Calculated band gap, surface energy and mean nearest-neighbour distance of films that contain lead

Below, 9 films that contain lead are listed together with their band gap, surface energy and mean nearest-neighbour distance. All values were computed in the unnamed code with r2SCAN.

| crystal | crystal structure | film | band gap (eV) | surface energy (J/m²) | mean nearest-neighbour distance (Å) |
|---|---|---|---|---|---|
| YScPb(100) | I4/mmm | 9.0 Å | 0.00 | 1.252 | 3.116 |
| NaPb3(111) | Cu3Au type | 11.2 Å | 0.00 | 0.331 | 3.311 |
| PbBi(110) | P4/mmm | 12.5 Å | 0.00 | 0.336 | 3.396 |
| La3Pb7(010) | Cmmm | 13.0 Å | 0.00 | 0.652 | 3.373 |
| PbTe(11-20) | NiAs type | 13.5 Å | 0.81 | 0.297 | 3.107 |
| MgSn2Pb2Se5(010) | Imm2 | 12.0 Å | 0.97 | 0.119 | 2.754 |
| PbS(001) | rock salt | 14.8 Å | 1.08 | 0.250 | 2.835 |
| Pb3O4(100) | Pbam | 10.2 Å | 1.69 | 0.320 | 2.216 |
| MoPbO4(001) | I4_1/a | 12.0 Å | 2.95 | 0.323 | 1.893 |

A larger band gap is, for most entries, accompanied by a smaller mean nearest-neighbour distance. This does not apply to every pair. PbS(001) has a larger band gap than MgSn2Pb2Se5(010) (1.08 eV and 0.97 eV) and nevertheless a larger mean nearest-neighbour distance (2.835 Å and 2.754 Å). With 3.396 Å, PbBi(110) has the largest mean nearest-neighbour distance of all entries, whereas the mean nearest-neighbour distance of MoPbO4(001), 1.893 Å, is the smallest.